Computed defect formation energy, maximum shift of a host atom and density of states near the Fermi level of aluminium vacancies in crystals that contain aluminium

In the unnamed code, we ran r2SCAN calculations on 11 aluminium vacancies in crystals that contain aluminium. The table holds the resulting defect formation energy, maximum shift of a host atom and density of states near the Fermi level.

| crystal | crystal structure | defect | defect formation energy (eV) | max. shift of a host atom (Å) | DOS within 0.4 eV of the Fermi level (states/eV per atom) |
|---|---|---|---|---|---|
| Al2CuAg | Pmmm | Al vacancy, cell of 31 atoms | 0.094 | 0.233 | 0.3 |
| Mg2AlIn | P2/m | Al vacancy, cell of 31 atoms | 0.386 | 0.134 | 0.4 |
| AlGa | Pm | Al vacancy (next to 8 Al and 4 Ga), cell of 31 atoms | 0.449 | 0.143 | 0.3 |
| Al2Cu | Cmcm | Al vacancy (next to 8 Al and 4 Cu), cell of 35 atoms | 0.498 | 0.167 | 0.3 |
| Ti2AlN3 | C2/m | Al vacancy, cell of 35 atoms | 0.597 | 0.173 | 0.2 |
| TiAl2 | Cmmm | Al vacancy (site 1 of 3), cell of 35 atoms | 1.384 | 0.070 | 0.5 |
| ZrAl3 | I4/mmm | Al vacancy (site 3 of 3), cell of 39 atoms | 1.896 | 0.052 | 0.3 |
| ThAl8Fe4 | I4/mmm | Al vacancy (14-fold site), cell of 25 atoms | 2.283 | 0.143 | 0.6 |
| AlNi | R-3m | Al vacancy, +1.6% biaxial strain in the (0001) plane, cell of 31 atoms | 2.327 | 0.046 | 0.5 |
| Ti2NbAl9 | C2/m | Al vacancy (site 5 of 5), cell of 35 atoms | 2.828 | 0.063 | 0.4 |
| Ti5AlSb2 | I4/mcm | Al vacancy, cell of 31 atoms | 3.412 | 0.044 | 1.0 |

The maximum shift of a host atom ranges from 0.044 Å for the Al vacancy in Ti5AlSb2 to 0.233 Å for the Al vacancy in Al2CuAg. On the whole, the maximum shift of a host atom falls as the defect formation energy rises: where the defect formation energy is higher, the maximum shift of a host atom is mostly smaller. One exception is the Al vacancy in Ti2AlN3, whose defect formation energy of 0.597 eV is higher than the 0.386 eV of the Al vacancy in Mg2AlIn, whilst its maximum shift of a host atom, 0.173 Å, is larger than 0.134 Å. The defect formation energy is practically the same for the Al vacancy in ThAl8Fe4 (2.283 eV) and for the Al vacancy in AlNi (2.327 eV). Even so, the maximum shift of a host atom of the Al vacancy in ThAl8Fe4 is 0.143 Å and that of the Al vacancy in AlNi is 0.046 Å.